## Calculated ionisation energy, electron affinity and minimum direct gap for films with (110) faces that contain selenium

This table covers 8 films with (110) faces that contain selenium. Their ionisation energy, electron affinity and minimum direct gap were calculated in VASP at the HSE06 level. All crystal structures used here come from an earlier relaxation with PBEsol.

```
crystal	crystal structure	film	ionisation energy (eV)	electron affinity (eV)	minimum direct gap (eV)
PbSe(110)	rock salt	8.6 Å	5.024	3.4	1.67
Zn2SeS(110)	–	8 Å, S at the surface	6.470	3.4	3.07
ZnSe(110)	zinc blende	12.0 Å	6.300	3.4	2.89
Ga2Cu2Te3Se(110)	–	8 Å, Se at the surface	5.455	3.7	1.87
GaAgSe2(110)	I-42d	8.4 Å	6.306	3.9	2.38
InCuSe2(110)	I-42d	8.2 Å	5.672	4.1	1.58
HgSe(110)	zinc blende	6.6 Å	5.760	4.3	1.45
Hg2SeS(110)	–	9 Å, S at the surface	5.995	4.7	1.31
```

Crystals with a larger electron affinity tend to have a smaller minimum direct gap. Compare GaAgSe2(110) and PbSe(110): GaAgSe2(110) has the larger electron affinity, 3.9 eV against 3.4 eV, yet its minimum direct gap of 2.38 eV is larger than the 1.67 eV found for PbSe(110).